The values below were calculated, not measured. They cover density of states near the Fermi level and work function for 17 films that contain zirconium and were obtained with LDA in SIESTA. Relaxation of the structures had been done with PBEsol, ahead of the calculations listed here.

```
crystal           crystal structure                    film  DOS within 0.2 eV of the Fermi level (states/eV per atom)  work function (eV)
Zr3Al(111)               Cu3Au type                   5.0 Å                                                        1.9                 3.8
Zr2Ir(101)                   I4/mcm                   4.3 Å                                                        1.2                 3.3
Zr2Si(101)                   I4/mcm                  10.3 Å                                                        0.8                 3.1
ZrSi(010)                      Cmcm                  14.8 Å                                                        0.7                 3.2
ZrNiSi2(100)                 Pmn2_1                   5.8 Å                                                        0.6                 4.2
ZrTiSi4(010)                   Amm2                   7.2 Å                                                        0.6                 4.3
ZrHf2Ti2N5(010)                Imm2                   4.4 Å                                                        0.6                 2.5
Zr2Hf2CN3(11-20)              P-3m1                   7.9 Å                                                        0.6                 3.3
Zr2HfN3(10-10)                P-3m1                   5.5 Å                                                        0.5                 3.6
Zr3NbW2C6(11-20)                  –  9 Å, Nb at the surface                                                        0.5                 3.3
ZrPtGe2(100)                 Pmn2_1                   8.1 Å                                                        0.5                 4.2
ZrCuSiP(100)                 P4/nmm                   7.1 Å                                                        0.5                 4.8
ZrTaC2(11-20)                  R-3m                   6.4 Å                                                        0.4                 3.6
ZrTa2Ga9(100)                  C2/m                  13.8 Å                                                        0.4                 4.3
Zr2Hf2C3N(11-20)               R-3m                   6.5 Å                                                        0.4                 3.0
Zr2CN(110)                   P4/mmm                  11.5 Å                                                        0.2                 2.9
Zr3CN2(010)                    Immm                   9.2 Å                                                        0.2                 2.7
```

No clear relation between work function and density of states near the Fermi level was found in this table.